**Lattice parameter a and maximum zone-centre phonon frequency without LO shift across a set of crystals of space group Pmn2_1**

Below are the lattice parameter a and maximum zone-centre phonon frequency without LO shift of 11 crystals of space group Pmn2_1. All values come from calculations with rVV10 in the unnamed code.

```
crystal  a (Å)  max. phonon at Γ, no LO shift (cm⁻¹)
SnO      3.409                                   464
GeSnO2   3.294                                   610
MoTeSe   3.434                                   295
Ge2BrN   3.512                                   562
WMoO6    3.745                                  1011
GeSnS2   3.896                                   294
GeSnTe2  4.399                                   164
Sn2SeS   4.157                                   242
Ge2SeS   3.834                                   285
WSe2     3.355                                   281
GeSnSe2  4.085                                   202
```

Among these crystals, WMoO6 has the highest maximum zone-centre phonon frequency without LO shift, at 1011 cm⁻¹, while GeSnTe2 has the lowest, at 164 cm⁻¹. Taken over the whole table, a lower maximum zone-centre phonon frequency without LO shift is mostly found together with a larger lattice parameter a. Compare WMoO6 and WSe2. Although the lattice parameter a of WMoO6 is larger (3.745 Å against 3.355 Å), its maximum zone-centre phonon frequency without LO shift (1011 cm⁻¹) is higher than the 281 cm⁻¹ of WSe2. On average, the maximum zone-centre phonon frequency without LO shift is 695 cm⁻¹ for the 3 crystals that contain oxygen and 291 cm⁻¹ for the rest.